## Mean nearest-neighbour distance, maximum atomic spin moment and density of crystals of space group R-3m

Calculations with PBEsol, carried out in VASP, yielded the mean nearest-neighbour distance, maximum atomic spin moment and density of the 8 crystals of space group R-3m shown in the table.

| crystal | mean nearest-neighbour distance (Å) | max. spin moment of an atom (μB) | density (g/cm³) |
|---|---|---|---|
| YNi3 | 2.5178 | 0.042 | 8.0 |
| LaCeH6 | 2.3176 | 0.915 | 5.9 |
| VOF | 2.0602 | 1.926 | 5.0 |
| FeIr | 2.5983 | 2.436 | 16.1 |
| InFe2Co4Si | 2.3618 | 2.758 | 8.7 |
| Eu2ZnAl3 | 2.9363 | 6.529 | 6.1 |
| Eu2TeS | 2.9679 | 6.573 | 7.0 |
| GdScTe2 | 2.9550 | 6.676 | 7.1 |

- Among the crystals listed, Eu2TeS has the largest mean nearest-neighbour distance, at 2.9679 Å, and VOF the smallest, at 2.0602 Å.
- In most cases, the mean nearest-neighbour distance is larger where the maximum atomic spin moment is larger.
- The tendency is not followed by VOF and YNi3. Although the maximum atomic spin moment of VOF is larger (1.926 μB against 0.042 μB), its mean nearest-neighbour distance is smaller than that of YNi3 (2.0602 Å against 2.5178 Å).